For 6 crystals of space group Pnc2 that contain oxygen, we calculated the transverse speed of sound, shear modulus, lattice parameter a and lattice parameter b using MACE-MPA-0 as implemented in MACE 0.3.16, and the results are collected here.

```
crystal    transverse speed of sound (km/s)  shear modulus (GPa)  a (Å)  b (Å)
TiNbO4                                3.193                 50.4  5.065   4.77
Sc2TaNbO8                             4.070                 94.8  5.062   4.60
SnSiO4                                3.131                 56.2  4.843   4.54
TaNbAl2O8                             4.208                107.4  4.813   4.53
Ti2TaNbO8                             3.501                 74.4  4.964   4.70
Y2TaNbO8                              2.913                 51.7  5.228   4.68
```

In this set, the transverse speed of sound spans 2.913 km/s (Y2TaNbO8) to 4.208 km/s (TaNbAl2O8). Crystals with a higher transverse speed of sound tend to have a higher shear modulus as well. For TiNbO4 and SnSiO4 the pattern is reversed: TiNbO4 leads in transverse speed of sound (3.193 km/s against 3.131 km/s), yet its shear modulus is lower (50.4 GPa against 56.2 GPa).